## Band gaps of crystals of three elements

The following table summarizes the band gaps of 9 crystals of three elements, as calculated with VASP at the B3LYP level. Prior to these calculations, all structures were relaxed at the r2SCAN level. The mean atomic mass is included for reference and is derived from the chemical formula rather than from the calculations.

\begin{tabular}{lrr}
\hline
crystal & band gap (eV) & mean atomic mass (u) \\
\hline
Pb2TeS (Cm) & 1.73 & 144 \\
Ga6Sb5As (Cm) & 0.64 & 92 \\
Zn4Te3Se (P-4m2) & 2.38 & 90 \\
GeSn2N4 (P2\_1/m) & 2.25 & 52 \\
BaTiO3 (cubic perovskite) & 3.50 & 47 \\
Zr3Ge3N8 (C2) & 3.14 & 43 \\
SrTiO3 (cubic perovskite) & 3.59 & 37 \\
V2Mn2O7 (C2/m) & 1.77 & 29 \\
Li3VO4 (Pnma) & 5.79 & 17 \\
\hline
\end{tabular}

On the whole, crystals with a higher mean atomic mass are found to have a smaller band gap. Contrary to this tendency, BaTiO3 has a higher mean atomic mass than V2Mn2O7 (47 u against 29 u), while its band gap is larger (3.50 eV against 1.77 eV). The band gap ranges from 0.64 eV for Ga6Sb5As to 5.79 eV for Li3VO4.